Below you find the maximum gap near the Fermi level, outward shift of the neighbours and maximum shift of a host atom of 9 point defects in crystals that contain sulfur. None of these values were measured. They were calculated with LDA in VASP.

| crystal | crystal structure | defect | max. gap near the Fermi level (eV) | mean outward shift of neighbours (Å) | max. shift of a host atom (Å) |
|---|---|---|---|---|---|
| HfSeS | – | Se vacancy, sheet, cell of 35 atoms | 0.845 | 0.353 | 0.355 |
| ZnCd3S4 | P3m1 | Cd vacancy (site 2 of 3), −2.4% biaxial strain in the (0001) plane, cell of 31 atoms | 1.147 | −0.254 | 0.262 |
| Ge2SeS | R3m | Ge-on-Se antisite, cell of 28 atoms | 0.242 | −0.126 | 0.164 |
| AlGa2InS6 | R3 | In-on-Ga antisite (site 1 of 2), cell of 30 atoms | 1.086 | 0.108 | 0.137 |
| MgZn2S3 | P3m1 | Zn vacancy (site 2 of 2), +1% biaxial strain in the (0001) plane, cell of 23 atoms | 2.311 | −0.032 | 0.111 |
| W2Se3S | P3m1 | Se vacancy (site 3 of 3), cell of 23 atoms | 0.214 | −0.059 | 0.074 |
| MoS2 | – | Mo vacancy, sheet, cell of 35 atoms | 0.671 | 0.061 | 0.069 |
| AlInS3 | P6_3/mmc | Al vacancy, cell of 29 atoms | 1.171 | −0.029 | 0.051 |
| Sn4SeS7 | R3m | Se-on-Sn antisite (next to 6 S), cell of 24 atoms | 0.715 | −0.037 | 0.051 |

The maximum shift of a host atom and the maximum gap near the Fermi level do not follow each other in any clear way. Knowing one does not tell you the other in this table.